## Computed volume per atom and density of crystals of space group P6_3/mmc

We calculated volume per atom and density for 20 crystals of space group P6_3/mmc. The runs used PBE in VASP 6.6.1. Results are in the table. The calculations do not give the mean atomic mass. The formula fixes it.

```
crystal  volume per atom (Å³)  density (g/cm³)  mean atomic mass (u)
Co2Si                   10.67             7.57                  48.7
Ni4Cu                   11.09             8.94                  59.7
Zr2AlN3                 11.21             6.21                  41.9
GaH3                    11.46             2.63                  18.2
Ni2Ge                   11.95             8.80                  63.3
Ni2Pt                   12.85            13.46                 104.2
Al3C                    14.26             2.71                  23.2
Zn3O                    14.53             6.06                  53.0
Ge2H                    15.84             5.11                  48.8
Si2S                    16.29             3.00                  29.4
PN                      17.41             2.15                  22.5
GdN                     18.14             7.84                  85.6
Na2Os                   18.71             6.99                  78.7
NbAgCl3                 23.11             4.41                  61.4
Pr2B                    23.40             6.92                  97.5
Sc3Zr                   24.10             3.90                  56.5
NbPbI                   27.36             8.64                 142.3
Mg3Br                   28.65             2.21                  38.2
SnTe3                   28.86             7.21                 125.4
RbH2                    37.13             1.30                  29.2
```

Crystals with a higher density mostly have a higher mean atomic mass as well. Co2Si and NbAgCl3 go against this. Co2Si has the higher density (7.57 g/cm³ against 4.41 g/cm³), yet its mean atomic mass is lower: 48.7 u against 61.4 u.

NbAgCl3 has the heavier atoms but is still the less dense of the two. Its atoms take up more room: 23.11 Å³ per atom against 10.67 Å³ for Co2Si. Density is mean atomic mass over volume per atom, so this accounts for the difference. Compare also Ni4Cu with Pr2B. The density is higher for Ni4Cu (8.94 g/cm³) than for Pr2B (6.92 g/cm³). The mean atomic mass does not follow. It is lower for Ni4Cu (59.7 u) than for Pr2B (97.5 u). Pr2B is less dense than Ni4Cu although its atoms are heavier. The reason is volume: 23.40 Å³ per atom for Pr2B, against 11.09 Å³ for Ni4Cu. Density is mean atomic mass over volume per atom. The density of Ni2Pt is the highest in the set (13.46 g/cm³). The density of RbH2 is the lowest (1.30 g/cm³).